Debye temperature, bulk modulus and volume per atom for a set of elemental crystals

Listed below are the calculated Debye temperature, bulk modulus and volume per atom of 10 elemental crystals. The calculations were done with LAK in VASP.

```
crystal,elastic Debye temperature (K),bulk modulus (GPa),volume per atom (Å³)
Ti (fcc),399,107.98,18.200
Mo (bcc),451,243.91,16.327
Rh (fcc),458,222.33,14.499
Sn (diamond),210,35.55,38.069
Ta (bcc),250,195.10,19.010
Ru (fcc),509,279.37,14.136
Ge (diamond),369,63.03,24.293
Au (fcc),106,100.60,19.253
Co (fcc),490,183.99,11.564
Cr (bcc),620,261.56,11.732
```

In most cases, a higher bulk modulus goes together with a higher Debye temperature. A comparison of Mo with Co runs against this tendency: Mo has a higher bulk modulus (243.91 GPa against 183.99 GPa), and yet its Debye temperature, 451 K, is lower than the 490 K of Co. The tendency is broken again by Ta and Ti. For Ta we find a higher bulk modulus than for Ti, namely 195.10 GPa against 107.98 GPa, and yet a Debye temperature of 250 K, which is lower than the 399 K found for Ti. The 3 crystals that have the bcc structure have a mean bulk modulus of 233.52 GPa, compared with 141.84 GPa for the remaining crystals.